This log entry collects the effective hole mass and minimum direct gap of 13 crystals that contain tin, calculated at the GLLB-SC level in GPAW 26.7.0. The geometries used here come from an earlier relaxation with PBEsol.

| crystal | hole mass (mₑ) | minimum direct gap (eV) |
|---|---|---|
| ZrSnPb2O6 (P4mm) | 0.8 | 4.66 |
| Si4GeSn (Imm2) | 0.2 | 0.62 |
| SnPb2TeSe2 (I4mm) | 0.2 | 0.45 |
| ZrSn3S8 (R-3m) | 0.9 | 1.75 |
| TiSn3Se2S6 (Cm) | 0.7 | 0.86 |
| SnSiO4 (I4_1/amd) | 3.3 | 4.77 |
| ZnSnSeS (R3m) | 0.6 | 1.81 |
| GeSnTeSe (R3m) | 0.1 | 0.39 |
| MgSnN2 (I-42d) | 0.6 | 2.44 |
| ZrPdSn (half-Heusler) | 0.6 | 1.14 |
| Si5Sn (Imm2) | 0.2 | 0.91 |
| TiPdSn (half-Heusler) | 0.7 | 1.40 |
| SiGe5Sn3C9 (P31m) | 0.3 | 2.66 |

Set side by side, minimum direct gap and effective hole mass mostly move in the same direction, a larger minimum direct gap going with a larger effective hole mass. Not every pair follows the tendency. The minimum direct gap of SiGe5Sn3C9 is larger than that of TiSn3Se2S6 (2.66 eV versus 0.86 eV), while its effective hole mass of 0.3 mₑ is smaller than the 0.7 mₑ of TiSn3Se2S6. One more exception: MgSnN2 has a larger minimum direct gap than TiPdSn (2.44 eV against 1.40 eV), and yet its effective hole mass of 0.6 mₑ is smaller than TiPdSn's 0.7 mₑ. At the top of the range sits SnSiO4, with an effective hole mass of 3.3 mₑ. GeSnTeSe is at the bottom with 0.1 mₑ.